The following table presents calculated values of the maximum atomic spin moment and maximum gap near the Fermi level for 13 point defects in crystals that contain oxygen. The calculations were performed in VASP 6.6.1 with r2SCAN+rVV10. The crystal structures used in these calculations had previously been relaxed with r2SCAN.

```json
[
  {"crystal": "ScAlO3", "crystal structure": "R32", "defect": "Al vacancy, cell of 39 atoms", "max. spin moment of an atom (μB)": 0.589, "max. gap near the Fermi level (eV)": 4.274},
  {"crystal": "ZrSiO4", "crystal structure": "I4_1/amd", "defect": "Ta-doped, cell of 48 atoms", "max. spin moment of an atom (μB)": 0.749, "max. gap near the Fermi level (eV)": 4.112},
  {"crystal": "SiO2", "crystal structure": "P2_13", "defect": "Si vacancy (site 1 of 2), cell of 23 atoms", "max. spin moment of an atom (μB)": 0.742, "max. gap near the Fermi level (eV)": 4.050},
  {"crystal": "Ga2O3", "crystal structure": "R-3c", "defect": "Ga vacancy, cell of 39 atoms", "max. spin moment of an atom (μB)": 0.550, "max. gap near the Fermi level (eV)": 2.699},
  {"crystal": "HfSn3O8", "crystal structure": "Pmmm", "defect": "Ga-doped, cell of 24 atoms", "max. spin moment of an atom (μB)": 0.129, "max. gap near the Fermi level (eV)": 2.363},
  {"crystal": "MnCO3", "crystal structure": "R-3c", "defect": "Mn vacancy, cell of 39 atoms", "max. spin moment of an atom (μB)": 4.572, "max. gap near the Fermi level (eV)": 2.076},
  {"crystal": "Ta2O5", "crystal structure": "C2/c", "defect": "5% N", "max. spin moment of an atom (μB)": 0.541, "max. gap near the Fermi level (eV)": 1.818},
  {"crystal": "GeSn3O8", "crystal structure": "Immm", "defect": "N-doped, cell of 24 atoms", "max. spin moment of an atom (μB)": 0.619, "max. gap near the Fermi level (eV)": 1.598},
  {"crystal": "LaTaO4", "crystal structure": "Cmc2_1", "defect": "6.25% P", "max. spin moment of an atom (μB)": 0.324, "max. gap near the Fermi level (eV)": 1.522},
  {"crystal": "MgZnSiO4", "crystal structure": "Cm", "defect": "Si vacancy (site 2 of 2), cell of 27 atoms", "max. spin moment of an atom (μB)": 1.279, "max. gap near the Fermi level (eV)": 1.520},
  {"crystal": "TiSi3O8", "crystal structure": "P2/m", "defect": "12.5% N", "max. spin moment of an atom (μB)": 0.600, "max. gap near the Fermi level (eV)": 1.370},
  {"crystal": "Ta2NbVO10", "crystal structure": "Pm", "defect": "5% N", "max. spin moment of an atom (μB)": 0.545, "max. gap near the Fermi level (eV)": 0.472},
  {"crystal": "Ag2O3", "crystal structure": "Fdd2", "defect": "Pd-doped, cell of 30 atoms", "max. spin moment of an atom (μB)": 0.554, "max. gap near the Fermi level (eV)": 0.285}
]
```

Among these crystals, the maximum atomic spin moment is largest for the Mn vacancy in MnCO3 (4.572 μB) and smallest for Ga-doped HfSn3O8 (0.129 μB). The maximum gap near the Fermi level does not appear to follow the maximum atomic spin moment in any consistent way across this set of crystals.